Below are the minimum direct gaps of 12 crystals of space group P3m1. The values are results of PBE0 calculations carried out with PySCF. All structures used here had previously been relaxed with PBE. The column of mean atomic mass is derived from the formula of each crystal rather than calculated.

```json
[
  {"crystal": "Cd2Hg2SeS3", "mean atomic mass (u)": 100.14, "minimum direct gap (eV)": 1.287},
  {"crystal": "GaAlN2", "mean atomic mass (u)": 31.18, "minimum direct gap (eV)": 4.665},
  {"crystal": "SiGe5", "mean atomic mass (u)": 65.21, "minimum direct gap (eV)": 1.312},
  {"crystal": "Al3SbAs2", "mean atomic mass (u)": 58.76, "minimum direct gap (eV)": 2.008},
  {"crystal": "Zn2SeS", "mean atomic mass (u)": 60.45, "minimum direct gap (eV)": 2.982},
  {"crystal": "GaAlSb2", "mean atomic mass (u)": 85.06, "minimum direct gap (eV)": 1.258},
  {"crystal": "Cd2TeSe", "mean atomic mass (u)": 107.85, "minimum direct gap (eV)": 1.450},
  {"crystal": "Si2Ge", "mean atomic mass (u)": 42.93, "minimum direct gap (eV)": 2.473},
  {"crystal": "Cd2HgSeS2", "mean atomic mass (u)": 94.75, "minimum direct gap (eV)": 1.474},
  {"crystal": "GaAlP2", "mean atomic mass (u)": 39.66, "minimum direct gap (eV)": 2.998},
  {"crystal": "YGaP2", "mean atomic mass (u)": 55.14, "minimum direct gap (eV)": 2.243},
  {"crystal": "GaAlAs2", "mean atomic mass (u)": 61.64, "minimum direct gap (eV)": 1.968}
]
```

There is a tendency for the minimum direct gap to be smaller in crystals whose mean atomic mass is higher. Cd2TeSe has a higher mean atomic mass than GaAlSb2 (107.85 u against 85.06 u), but its minimum direct gap is larger (1.450 eV against 1.258 eV). Zn2SeS and YGaP2 also deviate from the trend: Zn2SeS has the higher mean atomic mass (60.45 u against 55.14 u), but its minimum direct gap is larger (2.982 eV against 2.243 eV). Averaged over the 3 crystals that contain cadmium, the minimum direct gap is 1.404 eV, compared with 2.434 eV for the remaining crystals.